## Computed shear modulus, formation energy, longitudinal speed of sound and elastic constant C33 of crystals that contain sulfur

This table lists the shear modulus, formation energy, longitudinal speed of sound and elastic constant C33 of 10 crystals that contain sulfur. All values were calculated with PET-MAD-S 1.6 in UPET 0.3.1.

| crystal | shear modulus (GPa) | formation energy (eV/atom) | longitudinal speed of sound (km/s) | C33 (GPa) |
|---|---|---|---|---|
| B2TeS2 (I4_1md) | 65 | -0.247 | 6.2 | 153 |
| MgCd7Se2S6 (P3m1) | 15 | -0.911 | 4.1 | 88 |
| As3Se2S (P-3m1) | 21 | 0.238 | 4.2 | 78 |
| AlCuSeS (R3m) | 29 | -0.800 | 4.9 | 88 |
| Zn5HgTe5S (P3m1) | 22 | -0.539 | 3.6 | 99 |
| MgCd4S5 (I-4) | 16 | -0.999 | 4.4 | 72 |
| AlCuSeS (P-4) | 31 | -0.868 | 5.2 | 100 |
| Be2AlCuS4 (I-42m) | 47 | -1.104 | 7.1 | 136 |
| V2SiS2N2 (P-6m2) | 140 | -0.997 | 9.1 | 374 |
| Mg3Zn3Se2S4 (R3) | 24 | -1.285 | 5.2 | 105 |

Crystals with a higher shear modulus tend to have a higher longitudinal speed of sound as well. Take Zn5HgTe5S and MgCd4S5. The shear modulus of Zn5HgTe5S is higher, 22 GPa against 16 GPa. But its longitudinal speed of sound is lower, 3.6 km/s against 4.4 km/s. V2SiS2N2 has the highest longitudinal speed of sound in the table, at 9.1 km/s. Zn5HgTe5S has the lowest longitudinal speed of sound, at 3.6 km/s.